We calculate minimum direct gap, effective hole mass and effective electron mass for 7 single layers with LDA, using GPAW 26.7.0, and list them below. All structures were relaxed with r2SCAN+rVV10 before these calculations.

| crystal | minimum direct gap (eV) | hole mass (mₑ) | electron mass (mₑ) |
|---|---|---|---|
| Ge5Sn3Se4S4 | 1.198 | 0.481 | 0.29 |
| Sn2SeS | 1.402 | 0.134 | 0.13 |
| GeSnSb4Te8 | 0.778 | 0.422 | 0.10 |
| WTe2 | 1.069 | 0.404 | 0.30 |
| BN | 4.509 | 0.613 | 0.81 |
| SnPbTe2 | 0.890 | 0.086 | 0.10 |
| MoTeSe | 1.277 | 0.807 | 0.59 |

Across the table, effective electron masses and minimum direct gaps mostly rise together. Not every pair follows the rule. The effective electron mass of WTe2 is larger than that of Sn2SeS, 0.30 mₑ against 0.13 mₑ, yet its minimum direct gap, 1.069 eV, is smaller than that of Sn2SeS, 1.402 eV.